SevenNet 0.13.0 was used to calculate the shear modulus, density and lattice parameter c of 8 crystals of space group Cmc2_1 that contain phosphorus with SevenNet-l3i5, and the results were entered in the table. The mean atomic mass listed for each crystal followed from its formula and was not computed.

\begin{tabular}{lrrrr}
\hline
crystal & shear modulus (GPa) & mean atomic mass (u) & density (g/cm³) & c (Å) \\
\hline
Si2P2O & 27.32 & 26.82 & 2.442 & 5.8272 \\
MoP2 & 61.68 & 52.63 & 5.858 & 5.0514 \\
BaSrZnP2 & 19.35 & 70.46 & 4.263 & 7.4926 \\
BaSrCuP2 & 20.58 & 70.09 & 4.265 & 7.2173 \\
Al3As2P & 34.09 & 43.63 & 3.223 & 6.5355 \\
BaSrHgP2 & 19.31 & 97.50 & 5.571 & 7.3035 \\
B3AsP2 & 83.50 & 28.22 & 3.777 & 5.4046 \\
BaSrCdP2 & 20.72 & 79.86 & 4.552 & 7.4977 \\
\hline
\end{tabular}

- The crystals with the larger lattice parameter c generally had the lower shear modulus.
- The tendency did not hold for BaSrCdP2 and BaSrHgP2. With a larger lattice parameter c (7.4977 Å against 7.3035 Å), BaSrCdP2 nevertheless had the higher shear modulus of the two (20.72 GPa against 19.31 GPa).
- Down the group, the shear modulus did not change in one direction throughout: BaSrZnP2 19.35 GPa, BaSrCdP2 20.72 GPa, BaSrHgP2 19.31 GPa.
- No crystal in the table exceeded B3AsP2 in shear modulus, which came to 83.50 GPa, and none fell below BaSrHgP2, at 19.31 GPa.
- Taken separately, the 4 crystals that contain strontium averaged 19.99 GPa in shear modulus, while the others averaged 51.65 GPa.